Crystals of space group P3m1: maximum atomic spin moments

This table gives 19 crystals of space group P3m1 with their maximum atomic spin moments, calculated in GPAW 26.7.0 with PBEsol. The mean atomic mass column comes from the formula, not from the calculations.

| crystal | mean atomic mass (u) | max. spin moment of an atom (μB) |
|---|---|---|
| NiAgIr2 | 138 | 0.7 |
| Co2PtRh | 104 | 1.9 |
| Co3Pd4Sn4 | 98 | 0.7 |
| Co3Ir | 92 | 1.7 |
| Co2Ni2PdPt | 89 | 1.8 |
| CoNi3GePb | 86 | 0.2 |
| MnFe2PtGe2 | 84 | 2.9 |
| CoCuAgPd | 84 | 1.8 |
| Ni3Cu3Ag2Pd4 | 84 | 0.8 |
| NiAg | 83 | 0.6 |
| Co3Pt2Si3Ge2 | 80 | 1.1 |
| Co5CuAg2 | 72 | 1.7 |
| Co5Pd3SiGe3 | 72 | 0.6 |
| Co2NiAg | 71 | 1.7 |
| Mn6TeSe4S | 67 | 4.2 |
| MnFe2CoGe2 | 62 | 2.7 |
| Zr3V3C4 | 47 | 0.8 |
| MgCdCuO3 | 41 | 0.5 |
| MgCdCoO3 | 41 | 2.5 |

Here mean atomic mass says little about maximum atomic spin moment. Similar mean atomic mass, different maximum atomic spin moment: MnFe2PtGe2 at 84 u and 2.9 μB, NiAg at 83 u and 0.6 μB.